Mean nearest-neighbour distance, density and band gap across crystals of four elements

We calculate the mean nearest-neighbour distance, density and band gap of 9 crystals of four elements with PW91, using GPAW 26.7.0, and collect the results below. The formula alone sets the mean atomic mass, so this column is not a calculated result.

\begin{tabular}{lrrrr}
\hline
crystal & mean nearest-neighbour distance (Å) & mean atomic mass (u) & density (g/cm³) & band gap (eV) \\
\hline
MgZnGa4O8 (F-43m) & 2.0021 & 35 & 5.43 & 2.6 \\
GaAuAsP (P3m1) & 2.4321 & 93 & 6.76 & 0.0 \\
Hf2Ni2SiPb (P-4m2) & 2.5777 & 118 & 10.89 & 0.4 \\
SrCaSn2O6 (P4/mmm) & 2.1993 & 46 & 5.67 & 1.3 \\
Sr2P2CCl2 (C2/m) & 2.3776 & 46 & 2.76 & 1.6 \\
AlGaAsP (I2\_12\_12\_1) & 2.4144 & 51 & 3.77 & 1.3 \\
Zn4TeSeS2 (P3m1) & 2.4122 & 67 & 4.78 & 0.2 \\
Co3IrSi3Ge (R3) & 2.3616 & 66 & 9.05 & 0.0 \\
AlInAsP (Pmm2) & 2.4730 & 62 & 4.16 & 0.9 \\
\hline
\end{tabular}

In general, where the mean atomic mass is higher, the band gap is smaller. Compare Hf2Ni2SiPb and Co3IrSi3Ge. The mean atomic mass of Hf2Ni2SiPb is higher, 118 u against 66 u, yet its band gap of 0.4 eV is larger than the 0.0 eV of Co3IrSi3Ge.